A comparison of maximum gap near the Fermi level, distance to the site's neighbours and change in volume per atom for point defects in crystals that contain arsenic

For this report, the maximum gap near the Fermi level, distance to the site's neighbours and change in volume per atom of 18 point defects in crystals that contain arsenic were calculated with r2SCAN using VASP, and the results are collected in the following table.

```
crystal,crystal structure,defect,max. gap near the Fermi level (eV),mean distance to neighbours (Å),change in volume (%)
B6As,R-3m,"C-doped, cell of 28 atoms",2.681,1.7861,-0.701
B12AsP,R3m,"Si-doped, cell of 56 atoms",2.333,2.0078,2.038
Al5GaAs6,Pmm2,"C-doped, cell of 24 atoms",1.466,2.0109,-5.109
Ga2InAs3,Pmm2,8.33% C,0.348,2.0597,-4.996
GaAs,zinc blende,"B-doped, cell of 32 atoms",1.010,2.1577,-2.917
AlGaAsP,R3m,"Si-doped, cell of 28 atoms",1.626,2.3480,-0.767
ZnGeAs2,I-42d,12.5% Cu,0.546,2.3646,-0.789
YAlAsP,Pmm2,25% Si,0.290,2.3736,-1.514
Al6AsP5,Cm,"Si-doped, cell of 36 atoms",1.505,2.4259,0.785
InAs,zinc blende,"Mo-doped, cell of 32 atoms",0.607,2.4514,-0.695
Al3Ga3SbAs3P2,P31m,"Zn-doped, cell of 36 atoms",1.422,2.4528,-0.192
Al2SbAs,P3m1,16.7% Zn,0.509,2.5052,-0.546
AlAs,wurtzite,"Ge-doped, cell of 36 atoms",0.883,2.5295,0.534
Al2AsP,Cm,5.56% Cd,1.552,2.5771,1.089
AlInAsP,Pmm2,"Sn-doped, cell of 32 atoms",1.195,2.6530,2.128
AlInAs2,R3m,7.14% Sn,0.673,2.6883,1.708
MgSiAs2,I-42d,"Te-doped, cell of 32 atoms",1.337,2.7318,1.880
AlGa2InAs4,Pm,"Pb-doped, cell of 32 atoms",0.369,2.7548,3.000
```

The distance to the site's neighbours ranges from 1.7861 Å for C-doped B6As, which has the smallest distance to the site's neighbours, up to 2.7548 Å for Pb-doped AlGa2InAs4, which has the largest distance to the site's neighbours. There is a tendency in the table for a larger change in volume per atom to go together with a larger distance to the site's neighbours, even if not every crystal fits it. Not all crystals fit this pattern, as the case of Si-doped B12AsP and Mo-doped InAs shows: the change in volume per atom of Si-doped B12AsP is larger (2.038 % against -0.695 %), while its distance to the site's neighbours is smaller (2.0078 Å against 2.4514 Å). The 11 crystals that contain aluminium have a mean distance to the site's neighbours of 2.4836 Å, compared with 2.2227 Å for the rest. C-doped B6As and Mo-doped InAs have nearly the same change in volume per atom (-0.701 % and -0.695 %), but their distance to the site's neighbours differs clearly, being 1.7861 Å for C-doped B6As and 2.4514 Å for Mo-doped InAs.